# Calculated outward shift of the neighbours, maximum shift of a host atom and defect formation energy of point defects in crystals that contain tungsten

For 7 point defects in crystals that contain tungsten, the outward shift of the neighbours, maximum shift of a host atom and defect formation energy given below were calculated with MACE-MPA-0+D3(BJ) in MACE.

```
crystal     crystal structure                                            defect  mean outward shift of neighbours (Å)  max. shift of a host atom (Å)  defect formation energy (eV)
WMoSe4                   Pmma                Mo-on-W antisite, cell of 24 atoms                                  0.00                           0.08                        -0.284
W2MoSe2S4                P3m1  Mo-on-W antisite (site 1 of 2), cell of 36 atoms                                  0.00                           0.08                        -0.191
WMo3Te2Se6               P3m1  W-on-Mo antisite (site 1 of 3), cell of 36 atoms                                  0.00                           0.03                         0.477
W2Mo2Se7S                P3m1        Se vacancy (site 1 of 7), cell of 35 atoms                                  0.04                           0.04                         2.998
W4Se7S                   P3m1        Se vacancy (site 3 of 7), cell of 35 atoms                                  0.03                           0.04                         3.003
WMoSe2S2                 P3m1         S vacancy (site 4 of 4), cell of 35 atoms                                  0.07                           0.07                         3.671
W2Mo2SeS7                  Pm  S-on-Mo antisite (next to 6 S), cell of 24 atoms                                  0.03                           0.10                         4.971
```

Among these crystals, the defect formation energy is highest for the S-on-Mo antisite in W2Mo2SeS7 (4.971 eV) and lowest for the Mo-on-W antisite in WMoSe4 (-0.284 eV). Crystals with a higher defect formation energy tend to have a larger outward shift of the neighbours as well. Compared with the Se vacancy in W2Mo2Se7S, the S-on-Mo antisite in W2Mo2SeS7 has a higher defect formation energy (4.971 eV against 2.998 eV) but a smaller outward shift of the neighbours (0.03 Å against 0.04 Å), contrary to the trend. Energies are for neutral defects, with the pure elements as the source and sink of exchanged atoms.